Distance to the site's neighbours and density of states near the Fermi level of copper-doped crystals from calculation

The following table summarizes the distance to the site's neighbours and density of states near the Fermi level calculated for 17 copper-doped crystals, where every calculation used r2SCAN in the unnamed plane-wave code.

```
crystal	crystal structure	defect	mean distance to neighbours (Å)	DOS within 0.4 eV of the Fermi level (states/eV per atom)
TiCo2	cubic Laves	Cu-doped, cell of 24 atoms	2.355	1.31
Co2NiSi6	I4/mmm	Cu-doped, cell of 45 atoms	2.373	0.20
SrGa2NiPt	P4/nmm	Cu-doped, cell of 30 atoms	2.457	0.49
LaGa2PtIr	Cmme	Cu-doped, cell of 30 atoms	2.469	0.48
Ba3Al3Ga2	P6_3/mmc	Cu-doped, cell of 32 atoms	2.474	0.41
Ni8Ge	I4/mmm	Cu-doped, cell of 27 atoms	2.486	1.03
FeNi3	Cu3Au type	Cu-doped, cell of 32 atoms	2.501	0.61
MnNi3	Cu3Au type	Cu-doped, cell of 32 atoms	2.523	0.65
MnNi	CsCl type	Cu-doped, cell of 32 atoms	2.537	0.44
NiPdSiGe	P2_1	Cu-doped, cell of 32 atoms	2.578	0.33
ZnGaAu	P-62m	Cu-doped, cell of 27 atoms	2.581	0.27
AlPt	P2_13	Cu-doped, cell of 32 atoms	2.628	0.12
Mg2ZnAg	Heusler	Cu-doped, cell of 32 atoms	2.778	0.25
Ag3Au	I4/mmm	Cu-doped, cell of 32 atoms	2.851	0.26
AgAu3	Cu3Au type	Cu-doped, cell of 32 atoms	2.860	0.27
MgSc	CsCl type	Cu-doped, cell of 32 atoms	2.927	0.98
TiAu	P4/nmm	Cu-doped, cell of 32 atoms	2.948	0.53
```

- The largest distance to the site's neighbours in the table is found for Cu-doped TiAu, at 2.948 Å, and the smallest for Cu-doped TiCo2, at 2.355 Å.
- No systematic connection between the density of states near the Fermi level and the distance to the site's neighbours is apparent in these data.
- The 3 crystals that contain silver have a mean distance to the site's neighbours of 2.830 Å, while the remaining ones average 2.560 Å.